Calculations with PBE in the unnamed code gave the gap between filled and empty levels, maximum shift of a host atom, defect formation energy and maximum atomic spin moment listed here. The table holds 9 point defects in crystals that contain oxygen.

| crystal | crystal structure | defect | gap between filled and empty levels (eV) | max. shift of a host atom (Å) | defect formation energy (eV) | max. spin moment of an atom (μB) |
|---|---|---|---|---|---|---|
| GaBO3 | R-3c | Ga vacancy, cell of 39 atoms | 0.00 | 0.16 | 9.54 | 0.193 |
| LaYTa2O8 | C2 | Cu interstitial, cell of 25 atoms | 0.05 | 0.21 | 4.25 | 0.060 |
| ScAl3O6 | R3 | Al vacancy (site 2 of 3), cell of 39 atoms | 0.00 | 0.23 | 11.25 | 0.301 |
| Ba3Zr2O7 | I4/mmm | Zr vacancy, cell of 23 atoms | 0.00 | 0.29 | 15.61 | 0.742 |
| SrMn2O4 | I4_1/a | O vacancy (site 2 of 2), cell of 27 atoms | 0.56 | 0.52 | 3.67 | 3.249 |
| CuAsH2O4 | Pna2_1 | H vacancy (site 2 of 2), cell of 31 atoms | 0.00 | 0.60 | 0.48 | 0.226 |
| TaCuO3 | Cmcm | Cu vacancy, cell of 29 atoms | 0.00 | 0.69 | 0.12 | 0.256 |
| LaYGeO5 | Pc | H interstitial, cell of 33 atoms | 0.54 | 0.85 | 2.03 | 0.128 |
| KBa4Sb3O | I4/mcm | Ba interstitial, cell of 37 atoms | 0.00 | 1.61 | 1.44 | 0.073 |

As a rule, a larger maximum shift of a host atom comes with a lower defect formation energy. The rule is not strict. Compare the Zr vacancy in Ba3Zr2O7 with the Ga vacancy in GaBO3. The Zr vacancy in Ba3Zr2O7 has the larger maximum shift of a host atom: 0.29 Å against 0.16 Å. Its defect formation energy is higher, though: 15.61 eV against 9.54 eV.

Compare also the H interstitial in LaYGeO5 with the H vacancy in CuAsH2O4. The maximum shift of a host atom is larger for the H interstitial in LaYGeO5 (0.85 Å) than for the H vacancy in CuAsH2O4 (0.60 Å). The defect formation energy of the H interstitial in LaYGeO5 (2.03 eV) is nevertheless higher than that of the H vacancy in CuAsH2O4 (0.48 eV). The Zr vacancy in Ba3Zr2O7 has the highest defect formation energy, at 15.61 eV. The Cu vacancy in TaCuO3 has the lowest, at 0.12 eV.